Crystals that contain arsenic: effective hole mass and density

This table summarizes effective hole mass and density of 11 crystals that contain arsenic, as computed at the PBEsol level with VASP 6.6.1.

| crystal | hole mass (mₑ) | density (g/cm³) |
|---|---|---|
| Al3AsP2 (C222_1) | 0.3 | 2.838 |
| Ga5As3P2 (R3m) | 0.1 | 4.883 |
| Ga6As5P (P3m1) | 0.1 | 5.127 |
| PbSbAsO6 (P312) | 0.6 | 6.713 |
| Al2Ga4As3P3 (P3m1) | 0.2 | 4.194 |
| MgCdAs2O7 (C2) | 2.3 | 4.676 |
| VPb2AsO6 (Amm2) | 0.6 | 6.873 |
| LiAl3As2Se2 (P-4m2) | 0.4 | 3.588 |
| Al5In3As8 (P3m1) | 0.2 | 4.513 |
| Zn2SiGeAs4 (I-4) | 0.1 | 5.033 |
| Al2Ga4As3P3 (Pm) | 0.2 | 4.194 |

In this set, density and effective hole mass appear unrelated. The 3 crystals that contain oxygen have a mean density of 6.087 g/cm³, the others 4.296 g/cm³. Among all entries, VPb2AsO6 has the highest density at 6.873 g/cm³, while Al3AsP2 has the lowest at 2.838 g/cm³.

Some of these crystals exist only on paper, and calculations of this type cannot tell whether all of them can be made.